## Mean nearest-neighbour distance and lattice parameter b of crystals of space group Cmmm that contain hydrogen

Each of the 10 crystals of space group Cmmm that contain hydrogen below appears with its mean nearest-neighbour distance and lattice parameter b. The values come from calculations with rev-vdW-DF2 in VASP.

```
crystal  mean nearest-neighbour distance (Å)  b (Å)
AlAuH4                                 1.632   7.33
YAuH4                                  1.787   6.40
InAuH4                                 1.695   7.00
AuBiH4                                 1.871   7.42
FeAgH4                                 1.708   6.33
NaFeH4                                 1.701   6.61
CuAsH4                                 1.833   6.06
H                                      0.750   5.34
CuPH4                                  1.761   5.98
LiFeH4                                 1.640   6.27
```

In this set, the lattice parameter b does not follow the mean nearest-neighbour distance in any recognizable way. Of all entries, AuBiH4 shows the largest lattice parameter b (7.42 Å), while H shows the smallest (5.34 Å). Averaged over the 4 crystals that contain gold, the lattice parameter b comes to 7.04 Å, compared with 6.10 Å for the rest.